# Table of band gaps for crystals of space group R3 that contain oxygen

The band gaps given here for 14 crystals of space group R3 that contain oxygen are calculated values (LDA, GPAW). The structures used in these calculations had previously been relaxed with PBE. Values of the mean atomic mass were obtained from the formula, not from the calculations.

| crystal | mean atomic mass (u) | band gap (eV) |
|---|---|---|
| CeTaPb2O6 | 83.1 | 0.0 |
| LaScBi2O6 | 69.8 | 2.9 |
| LaAlBi2O6 | 68.0 | 2.7 |
| YGaIn2O6 | 48.4 | 1.9 |
| MgZnSn2O6 | 42.3 | 1.7 |
| Cd2SiGeO6 | 42.2 | 1.7 |
| Sc3InO6 | 34.6 | 3.7 |
| GaFe3O6 | 33.3 | 0.3 |
| Li2MoSnO6 | 32.5 | 2.1 |
| NaLiNb2O6 | 31.2 | 4.0 |
| Sc3GaO6 | 30.1 | 4.1 |
| LuAl6GaO12 | 29.9 | 4.4 |
| ScAl2GaO6 | 26.5 | 4.1 |
| Sc3AlO6 | 25.8 | 4.2 |

The band gap tends to decrease as the mean atomic mass increases: crystals whose mean atomic mass is higher mostly have a smaller band gap. One deviation concerns LaScBi2O6 and GaFe3O6: with 69.8 u against 33.3 u, LaScBi2O6 has the higher mean atomic mass, yet its band gap, 2.9 eV, is larger than the 0.3 eV of GaFe3O6.

These results do not show that every listed crystal can be prepared. Some of the structures are hypothetical.